Computed volume per atom and lattice parameter c for crystals of space group P-6 that contain germanium

The table lists volume per atom and lattice parameter c for 9 crystals of space group P-6 that contain germanium, all calculated with r2SCAN in GPAW 26.7.0.

```
crystal      volume per atom (Å³)   c (Å)
Hf3Rh3SiGe2                 16.19  3.9340
Pt6SiGe2                    15.24  3.6002
Pt6Si2Ge                    14.90  3.6208
Pd6SiGe2                    14.87  3.5400
Hf3Ge3N8                    14.66  3.2561
Ge3Sn3N8                    14.26  3.2445
Ti3Co3Si2Ge                 12.98  3.6999
Ni3Pd3Si2Ge                 12.82  3.5195
Si3Ge3N8                    11.39  2.9972
```

Of the crystals in the table, Hf3Rh3SiGe2 has the largest lattice parameter c, 3.9340 Å, and Si3Ge3N8 the smallest lattice parameter c, 2.9972 Å. Crystals with a larger lattice parameter c mostly have a larger volume per atom as well, though not without exceptions. Against the trend, the volume per atom of Ti3Co3Si2Ge (12.98 Å³) is smaller than that of Pd6SiGe2 (14.87 Å³), even though the lattice parameter c of Ti3Co3Si2Ge is larger, 3.6999 Å against 3.5400 Å. Comparing Ni3Pd3Si2Ge with Ge3Sn3N8 gives a further exception: the lattice parameter c is larger for Ni3Pd3Si2Ge (3.5195 Å) than for Ge3Sn3N8 (3.2445 Å), but the volume per atom is smaller for Ni3Pd3Si2Ge (12.82 Å³) than for Ge3Sn3N8 (14.26 Å³).